### Calculated density, mean nearest-neighbour distance, formation energy and effective hole mass of crystals of three elements

We look at the density, mean nearest-neighbour distance, formation energy and effective hole mass of 11 crystals of three elements. The numbers are calculated, not measured. The method is PBEsol, and the program is Quantum ESPRESSO.

```
crystal,structure,density (g/cm³),mean nearest-neighbour distance (Å),formation energy (eV/atom),hole mass (mₑ)
RbCaBr3,cubic perovskite,3.42,3.0406,-2.073,1.306
Li4I3Br,Pm-3m,4.16,2.9000,-1.438,0.816
SrHF,half-Heusler,3.74,2.4936,-2.277,5.515
NaLiS2,P-6m2,2.05,2.4469,-0.874,1.450
AuIrSe2,R-3m,10.39,2.4283,-0.154,0.662
AlGa3P4,R3m,3.70,2.3572,-0.449,0.233
GaBAs2,P-4m2,5.38,2.2071,0.016,0.159
La2ZnO4,I4/mmm,7.11,2.1371,-2.822,0.676
InAlN2,C2/m,6.70,2.1276,-0.448,0.580
BaLi2O2,I4_1/amd,3.90,1.9737,-1.986,1.086
ScAlO3,R32,3.97,1.9559,-3.299,1.235
```

The effective hole mass and the formation energy tend to move in opposite directions. A larger effective hole mass mostly comes with a lower formation energy. One exception is NaLiS2 against La2ZnO4. NaLiS2 has the larger effective hole mass (1.450 mₑ against 0.676 mₑ). Yet its formation energy is higher: -0.874 eV/atom against -2.822 eV/atom.